**Results for point defects in crystals that contain mercury: maximum gap near the Fermi level and outward shift of the neighbours**

We calculate the maximum gap near the Fermi level and outward shift of the neighbours of 11 point defects in crystals that contain mercury with PBE, using Quantum ESPRESSO 7.5, and collect the values in the table below.

```
crystal     crystal structure                                                                defect  max. gap near the Fermi level (eV)  mean outward shift of neighbours (Å)
CdHgTeSe                 Pmm2                                          Se vacancy, cell of 31 atoms                                0.31                                -0.088
ZnHgS2                   P3m1                            Hg vacancy (site 3 of 3), cell of 35 atoms                                0.34                                -0.204
Cs2HgPdI6              I4/mmm                                   Hg-on-Pd antisite, cell of 40 atoms                                0.37                                 0.237
HgCdTe2                   R3m           Hg-on-Te antisite (next to 1 Cd and 3 Hg), cell of 28 atoms                                0.41                                 0.144
Cd4HgS5                   R3m                     Hg-on-Cd antisite (site 4 of 4), cell of 30 atoms                                0.43                                 0.021
K4HgP2                   R-3m                                    P-on-Hg antisite, cell of 28 atoms                                0.61                                -0.489
ZnCdHgS3                 P3m1                                   Cd-on-Hg antisite, cell of 24 atoms                                0.63                                -0.018
MgHgS2                    R3m                   S vacancy (next to 1 Hg and 3 Mg), cell of 27 atoms                                1.08                                -0.127
ZnHgSeS                   R3m                                           S vacancy, cell of 27 atoms                                1.15                                -0.328
Cs4CdHgTe2               R-3m  Te vacancy, −2% biaxial strain in the (0001) plane, cell of 31 atoms                                1.29                                 0.024
Na2HgO2                I4/mmm                                   Na-on-Hg antisite, cell of 25 atoms                                1.65                                 0.154
```

The Na-on-Hg antisite in Na2HgO2 has the largest maximum gap near the Fermi level in the table, at 1.65 eV, and the Se vacancy in CdHgTeSe the smallest, at 0.31 eV. We find no clear link between the outward shift of the neighbours and the maximum gap near the Fermi level in this set.